# A table of crystals that contain hafnium with density, density of states near the Fermi level, formation energy and mean nearest-neighbour distance

The table below has 6 crystals that contain hafnium in it. The columns are density, density of states near the Fermi level, formation energy and mean nearest-neighbour distance. None of it is measured. It all comes from r2SCAN runs in the unnamed plane-wave code.

```
crystal           density (g/cm³)  DOS within 0.2 eV of the Fermi level (states/eV per atom)  formation energy (eV/atom)  mean nearest-neighbour distance (Å)
HfAu7Pt (Imm2)             18.363                                                      0.448                      -0.217                                2.808
Hf2WC3 (I4/mmm)            13.707                                                      0.336                      -0.687                                2.220
HfNbWC3 (P3m1)             12.051                                                      0.338                      -0.576                                2.226
Hf2Al3Ir (R-3m)            10.509                                                      0.522                      -0.784                                2.727
ZrHfAlN3 (I4mm)             8.612                                                      0.184                      -1.587                                2.105
ZrHfTi2N4 (P4mm)            8.087                                                      0.384                      -1.889                                2.111
```

Put the mean nearest-neighbour distance next to the density of states near the Fermi level. Mostly, when one goes up, so does the other. Here's an exception. The mean nearest-neighbour distance of HfAu7Pt, 2.808 Å, is larger than the 2.727 Å of Hf2Al3Ir. Even so, the density of states near the Fermi level of HfAu7Pt is lower: 0.448 states/eV per atom, where Hf2Al3Ir has 0.522 states/eV per atom.

Compare ZrHfAlN3 and ZrHfTi2N4. The mean nearest-neighbour distance is almost the same, 2.105 Å and 2.111 Å. The density of states near the Fermi level isn't: 0.184 states/eV per atom against 0.384 states/eV per atom. The mean nearest-neighbour distance runs from 2.105 Å for ZrHfAlN3 up to 2.808 Å for HfAu7Pt.